## Survey of minimum optical phonon frequency and elastic constant C12 in crystals of four elements

The table lists the minimum optical phonon frequency and elastic constant C12 of 9 crystals of four elements, calculated with PET-OMat-S in UPET.

| crystal | min. optical phonon at Γ (cm⁻¹) | C12 (GPa) |
|---|---|---|
| SrAlGaS4 (P4/nbm) | 55 | 20 |
| La2VCuO6 (P4/mmm) | -90 | 82 |
| MgTiTlAg (F-43m) | 84 | 65 |
| TaAl5Si2C4 (P-3m1) | 35 | 83 |
| Cr4AlPbC2 (P-6m2) | 58 | 72 |
| Al2Ga2Sb3As (R3m) | 37 | 30 |
| Hf6AlSiC4 (P-6m2) | 43 | 91 |
| Co3PtSi3Ge (R3) | 91 | 147 |
| CsLu2AsC (P4mm) | 43 | 41 |

No crystal in the table exceeds the minimum optical phonon frequency of Co3PtSi3Ge, which is 91 cm⁻¹. None falls below that of La2VCuO6, which is -90 cm⁻¹. Within this set, the elastic constant C12 does not follow the minimum optical phonon frequency in any recognizable way.

A negative value in the frequency column marks an imaginary mode. Such a mode means that this form of the structure is not stable.